## Calculated volume per atom, density and formation energy of crystals of space group Pm

The table lists the volume per atom, density and formation energy of 13 crystals of space group Pm, calculated with PBE in GPAW 26.7.0. Unlike the other columns, the mean atomic mass follows directly from the formula.

```
crystal      mean atomic mass (u)  volume per atom (Å³)  density (g/cm³)  formation energy (eV/atom)
RbLaAl2As2                  71.36                 33.57              3.5                     -0.4863
In3SbAsP                    95.35                 30.45              5.2                     -0.1764
Zr2Ti2Si3Ge                 54.38                 16.73              5.4                     -0.7817
In4As2PN                    81.76                 24.77              5.5                     -0.0553
ZrTiSiGe                    59.95                 16.96              5.9                     -0.7557
TaNbO5                      50.55                 14.07              6.0                     -2.7431
Pd2Te2SeS                   96.51                 21.83              7.3                     -0.2762
ZrRu3Si2Ge2                 74.48                 16.01              7.7                     -0.3459
LaLu2YO6                    67.38                 14.17              7.9                     -3.4112
Zn2PbSb                    114.93                 23.13              8.3                      0.1132
Ni3Ag3Sn2                   92.14                 16.28              9.4                      0.0272
WSiGe                       94.85                 14.56             10.8                     -0.1075
Ta3VMo2C6                   71.48                 10.64             11.2                     -0.3705
```

In most cases, the volume per atom is smaller where the density is higher. One case against the trend: for Zn2PbSb the density is 8.3 g/cm³ and the volume per atom is 23.13 Å³, for TaNbO5 the density is 6.0 g/cm³ and the volume per atom is 14.07 Å³. The higher density here comes with the larger volume per atom. Mean atomic mass 114.93 u for Zn2PbSb, 50.55 u for TaNbO5. This difference accounts for the higher density of Zn2PbSb, which has the larger volume per atom. The same holds for Pd2Te2SeS against Zr2Ti2Si3Ge: density 7.3 g/cm³ against 5.4 g/cm³, hence higher for Pd2Te2SeS, while the volume per atom of Pd2Te2SeS (21.83 Å³) is larger than the 16.73 Å³ of Zr2Ti2Si3Ge. Pd2Te2SeS takes more room per atom than Zr2Ti2Si3Ge and is still denser. Its atoms average 96.51 u, those of Zr2Ti2Si3Ge 54.38 u, and this settles it. The mean density is 4.7 g/cm³ among the 3 crystals that contain arsenic and 8.0 g/cm³ among the others. Of all entries, Ta3VMo2C6 shows the highest density (11.2 g/cm³) and RbLaAl2As2 the lowest density (3.5 g/cm³).